We calculated the maximum atomic spin moment and density of states near the Fermi level of 11 manganese-doped crystals with PBE, using SIESTA, and collected the results in the table below. Before these calculations, all structures were relaxed with PBEsol.

| crystal | crystal structure | defect | max. spin moment of an atom (μB) | DOS within 0.4 eV of the Fermi level (states/eV per atom) |
|---|---|---|---|---|
| Ni4Si3Ge | Pm | Mn-doped, cell of 32 atoms | 0.836 | 0.31 |
| LaAl2Ru2B | P4/mmm | Mn-doped, cell of 24 atoms | 0.841 | 0.47 |
| ZrNbC2 | R-3m | Mn-doped, cell of 28 atoms | 2.360 | 0.31 |
| Al7Co | P-1 | Mn-doped, cell of 32 atoms | 2.693 | 0.48 |
| BaTi2As2O | P4/mmm | Mn-doped, cell of 24 atoms | 3.022 | 0.55 |
| ZrTiH2 | Pmmm | Mn-doped, cell of 32 atoms | 3.081 | 0.58 |
| Cu | fcc | Mn-doped, cell of 27 atoms | 3.673 | 0.32 |
| Zr2TiN3 | P-3m1 | Mn-doped, cell of 24 atoms | 3.884 | 0.37 |
| ScCd3 | P6_3/mmc | Mn-doped, cell of 24 atoms | 3.950 | 0.56 |
| Mg2ZnAuSn2 | R3m | Mn-doped, cell of 24 atoms | 4.136 | 0.28 |
| LiInAg2 | Heusler | Mn-doped, cell of 32 atoms | 4.148 | 0.32 |

The density of states near the Fermi level does not follow the maximum atomic spin moment in any obvious way here. The mean density of states near the Fermi level is 0.50 states/eV per atom for the group of 3 crystals that contain titanium, against 0.38 states/eV per atom outside that group.